Fluorine interstitials, with calculated defect formation energy and maximum shift of a host atom

This table gives the defect formation energy and maximum shift of a host atom of 8 fluorine interstitials. The values come from SevenNet-l3i5 calculations run in SevenNet.

```
crystal	crystal structure	defect	defect formation energy (eV)	max. shift of a host atom (Å)
Si7Sn5	P3m1	F interstitial, cell of 37 atoms	-2.47	1.48
SiGe	zinc blende	F interstitial, cell of 33 atoms	-1.23	1.03
K2TiF6	P-3m1	F interstitial, cell of 28 atoms	0.41	0.95
SiO2	P4_2/mnm	F interstitial, cell of 25 atoms	4.29	0.54
AlGa5As6	Cm	F interstitial, cell of 37 atoms	-2.50	0.36
LuY3O6	R3	F interstitial, cell of 31 atoms	-1.34	0.25
CdHgSeS	R3m	F interstitial, cell of 29 atoms	-2.05	0.18
Si2GeN4	Imma	F interstitial, cell of 29 atoms	0.29	0.12
```

Knowing the defect formation energy of a crystal here gives no clear hint about its maximum shift of a host atom. The defect formation energy is almost equal for the F interstitial in Si7Sn5 (-2.47 eV) and the F interstitial in AlGa5As6 (-2.50 eV). The maximum shift of a host atom is 1.48 Å for the F interstitial in Si7Sn5 and 0.36 Å for the F interstitial in AlGa5As6. Among these crystals, the defect formation energy is highest for the F interstitial in SiO2 (4.29 eV). It is lowest for the F interstitial in AlGa5As6 (-2.50 eV). Only neutral defects are considered. Their energies assume exchange of atoms with the pure elements.